Table of formation energy, mean nearest-neighbour distance and maximum atomic spin moment for crystals that contain manganese

This table lists formation energy, mean nearest-neighbour distance and maximum atomic spin moment for 16 crystals that contain manganese. All values were calculated with LDA in Quantum ESPRESSO 7.5.

```
crystal    structure  formation energy (eV/atom)  mean nearest-neighbour distance (Å)  max. spin moment of an atom (μB)
Mn2P2O7         C2/m                      -2.186                               1.6302                               4.1
Mn2P2O7       P2_1/c                      -2.186                               1.6285                               4.0
Ti2MnO4        F-43m                      -2.763                               1.9615                               3.6
MnCr2O4       I4_1md                      -1.979                               1.9512                               3.5
V2MnCdO7          C2                      -2.231                               1.7838                               3.5
MnCo2O4       spinel                      -1.483                               1.8956                               3.3
Mn3FeNi12     P4/mmm                      -0.047                               2.4372                               2.8
MnZn2Ni       P4/mmm                      -0.042                               2.4710                               2.5
La2MnRuO6      Fm-3m                      -2.651                               2.0461                               2.2
MnAs       NiAs type                      -0.166                               2.4159                               2.0
MnAl2Ni       P4/mmm                      -0.440                               2.4687                               1.9
MnCoNi2         Pmmm                       0.057                               2.3866                               1.6
MnW3            R-3m                       0.127                               2.6439                               1.3
MnSe2           Pa-3                      -0.365                               2.3752                               1.1
Mn2CrGaN      P4/mmm                      -0.471                               2.0011                               1.0
Mn6ZnGaN2      Fm-3m                      -0.437                               1.9974                               0.9
```

The mean nearest-neighbour distance ranges from 1.6285 Å for Mn2P2O7 (P2_1/c) to 2.6439 Å for MnW3. Where the mean nearest-neighbour distance is larger, the formation energy is usually higher too. La2MnRuO6 and MnCo2O4 run against this tendency. The mean nearest-neighbour distance of La2MnRuO6 is larger, at 2.0461 Å against 1.8956 Å. Yet its formation energy is lower, at -2.651 eV/atom against -1.483 eV/atom. Ti2MnO4 and Mn2P2O7 (C2/m) are a further exception. Ti2MnO4 has the larger mean nearest-neighbour distance, at 1.9615 Å against 1.6302 Å. Its formation energy is still lower, at -2.763 eV/atom against -2.186 eV/atom. Ti2MnO4 and Mn6ZnGaN2 have nearly the same mean nearest-neighbour distance, 1.9615 Å and 1.9974 Å. Their formation energies differ clearly, at -2.763 eV/atom and -0.437 eV/atom.